### A comparison of band gap and effective electron mass in crystals that contain gallium

This table reports calculated band gap and effective electron mass for 9 crystals that contain gallium. All values come from WC calculations performed in GPAW 26.7.0. The geometries were taken from an earlier relaxation with PBE. It should be kept in mind that such calculations do not show whether every one of these crystals can be synthesised. Some are known only on paper.

```
crystal        structure  band gap (eV)  electron mass (mₑ)
Al2Ga3InN6            Cm            1.7               0.183
Al2GaInS6             R3            1.3               0.135
AlGaAg2Te4           I-4            0.5               0.059
YGa2B3N6            P3m1            0.9               1.824
AlGaBAs3          C222_1            1.0               0.332
Ga6BiPO14            R3m            0.9               0.504
Al2GaIn3As4P2         C2            0.4               0.041
K3GaP2              C2/c            1.2               0.328
Al4Ga3As6P            Cm            1.1               0.076
```

The data do not indicate a systematic dependence of the effective electron mass on the band gap. Of all entries, Al2Ga3InN6 has the largest band gap and Al2GaIn3As4P2 the smallest band gap, at 1.7 eV and 0.4 eV respectively.